# Fluorine interstitials: defect formation energy and maximum shift of a host atom

We look at 15 fluorine interstitials. The table gives their defect formation energy and maximum shift of a host atom. The values were calculated in the unnamed code with r2SCAN+rVV10.

```
crystal       crystal structure                            defect  defect formation energy (eV)  max. shift of a host atom (Å)
SiGeO4                     Cmmm  F interstitial, cell of 25 atoms                           3.8                           0.79
MgO                   rock salt  F interstitial, cell of 55 atoms                           2.4                           0.79
NiO2                      P-3m1  F interstitial, cell of 28 atoms                           2.2                           0.24
InN                   rock salt  F interstitial, cell of 33 atoms                           1.8                           1.72
TiCoSb             half-Heusler  F interstitial, cell of 25 atoms                           0.6                           0.94
WMoSe4                    P-6m2  F interstitial, cell of 25 atoms                           0.0                           0.36
Mg2ZnCdO4                P4/mmm  F interstitial, cell of 33 atoms                          -0.2                           1.24
W2Mo2TeSe7                   Cm  F interstitial, cell of 25 atoms                          -0.5                           0.27
CsCl                  CsCl type  F interstitial, cell of 33 atoms                          -0.6                           0.39
Y3Sc4N7                    C2/m  F interstitial, cell of 43 atoms                          -0.7                           0.34
SiGe                zinc blende  F interstitial, cell of 33 atoms                          -1.3                           0.82
W2Mo2Te5Se2S                 Cm  F interstitial, cell of 25 atoms                          -1.5                           0.11
Si4Ge5Sn                  I-4m2  F interstitial, cell of 31 atoms                          -1.9                           0.07
Ge2BiSbTe5                  R3m  F interstitial, cell of 37 atoms                          -2.1                           1.21
ZrVF6                     Fm-3m  F interstitial, cell of 33 atoms                          -2.9                           0.48
```

The maximum shift of a host atom ranges from 0.07 Å for the F interstitial in Si4Ge5Sn to 1.72 Å for the F interstitial in InN. In this table, knowing the defect formation energy does not tell us much about the maximum shift of a host atom.

We treat neutral defects only. Atoms are exchanged with the pure elements, and the energies are given on that basis.